### Films with (11-20) faces that contain antimony: calculated ionisation energy and minimum direct gap

All entries in the table below, the ionisation energy and minimum direct gap of 6 films with (11-20) faces that contain antimony, are results of calculations with HSE06 performed in the unnamed code. The geometries used here come from an earlier relaxation with PBEsol.

```
crystal            crystal structure    film  ionisation energy (eV)  minimum direct gap (eV)
Al2GaSb3(11-20)                 P3m1   4.3 Å                     5.4                     1.97
AlGa2SbAs2(11-20)               P3m1   8.2 Å                     5.3                     1.83
GaSb(11-20)                 wurtzite  10.8 Å                     5.0                     1.69
HfTiCo2Sb2(11-20)                R3m   6.3 Å                     4.3                     0.52
AlInSbAs(11-20)                 P3m1  10.8 Å                     5.3                     1.57
Al2SbP(11-20)                    R3m  14.4 Å                     5.2                     1.45
```

There is a general tendency for the minimum direct gap to be larger where the ionisation energy is higher. The tendency breaks down for AlInSbAs(11-20) and GaSb(11-20): AlInSbAs(11-20) has the higher ionisation energy of the two (5.3 eV against 5.0 eV), yet its minimum direct gap (1.57 eV) is smaller than that of GaSb(11-20) (1.69 eV). Of the crystals in the table, Al2GaSb3(11-20) has the highest ionisation energy, at 5.4 eV, and HfTiCo2Sb2(11-20) the lowest, at 4.3 eV.